The following table gives calculated lattice parameter b and minimum optical phonon frequency for 16 crystals of space group P2_1/m that contain silicon. The calculations used MACE-MPA-0 as implemented in MACE 0.3.16.

```
crystal,b (Å),min. optical phonon at Γ (cm⁻¹)
Ta2NiPtSi2,3.71,90
NiPdSi2,3.33,106
SiSn2C,3.77,52
SiGe,3.95,92
Ir2SiGe,3.41,72
CoNiSiGe,3.25,123
Nb2NiPtSi2,3.72,95
Hf2NiPtSi2,3.87,83
SiGe2P4,3.72,-111
CoNi3Si2,3.69,106
Si2CN4,2.78,-290
TiVSi2,3.58,135
ZrHfSi2,3.72,92
Si2GeP4,3.67,-104
CoPtSiGe,3.52,81
CoPdSi2,3.36,110
```

The lattice parameter b does not follow the minimum optical phonon frequency in any evident manner here. TiVSi2 shows the highest minimum optical phonon frequency in the table (135 cm⁻¹), while Si2CN4 shows the lowest minimum optical phonon frequency (-290 cm⁻¹).

Following common practice, the table gives imaginary phonon frequencies as negative numbers. A structure with such a frequency is not stable in the form shown.